## On the density of states near the Fermi level and mean nearest-neighbour distance of crystals of space group R3m

The table lists the density of states near the Fermi level and mean nearest-neighbour distance of 11 crystals of space group R3m, calculated with PBEsol in VASP. Calculations of this kind do not tell whether every crystal here can be made. Some of them exist only on paper.

\begin{tabular}{lrr}
\hline
crystal & DOS within 0.2 eV of the Fermi level (states/eV per atom) & mean nearest-neighbour distance (Å) \\
\hline
LuScPCl & 0.404 & 2.623 \\
CoNiPt2 & 1.164 & 2.515 \\
Ga5AsN4 & 0.176 & 1.994 \\
CoNi4AgSn2 & 0.950 & 2.510 \\
PtGeTeS & 0.504 & 2.614 \\
GaAgTeO & 0.307 & 2.520 \\
Ti2Mo2CN3 & 0.509 & 2.103 \\
NaMoSO & 0.396 & 2.268 \\
GaSbAsP & 0.233 & 2.464 \\
CdSnSbP & 0.375 & 2.622 \\
Li4ZnGaAg2 & 0.312 & 2.662 \\
\hline
\end{tabular}

The smallest mean nearest-neighbour distance in the table belonged to Ga5AsN4 (1.994 Å), the largest to Li4ZnGaAg2 (2.662 Å). The values showed no evident connection between mean nearest-neighbour distance and density of states near the Fermi level. CoNiPt2 and GaAgTeO had nearly the same mean nearest-neighbour distance, 2.515 Å and 2.520 Å, but clearly different density of states near the Fermi level: 1.164 states/eV per atom against 0.307 states/eV per atom.